The table below lists 6 crystals that contain niobium with their density, formation energy and Fermi velocity, all calculated with MS2 in GPAW.

| crystal | structure | density (g/cm³) | formation energy (eV/atom) | mean Fermi velocity (×10⁵ m/s) |
|---|---|---|---|---|
| NbCo2Ir | P4/mmm | 13.2 | −0.35 | 3.836 |
| NbSF2 | P4/mmm | 3.5 | −2.00 | 4.892 |
| NbS | WC type | 6.7 | −0.99 | 5.832 |
| NbGe2 | I4/mmm | 8.3 | −0.41 | 7.110 |
| NbC | rock salt | 7.8 | −0.60 | 8.407 |
| NbN | rock salt | 8.4 | −1.07 | 9.118 |

Crystals with a higher density tend to have a higher formation energy as well, though not in every case. The trend does not hold for NbN and NbC. The density is 8.4 g/cm³ for NbN and 7.8 g/cm³ for NbC, while the formation energy is −1.07 eV/atom for NbN, which is lower than the −0.60 eV/atom of NbC. NbGe2 and NbN have nearly the same density (8.3 g/cm³ and 8.4 g/cm³), but clearly different formation energies: −0.41 eV/atom for NbGe2 and −1.07 eV/atom for NbN. Of all the crystals listed, NbCo2Ir has the highest formation energy at −0.35 eV/atom, while NbSF2 has the lowest at −2.00 eV/atom.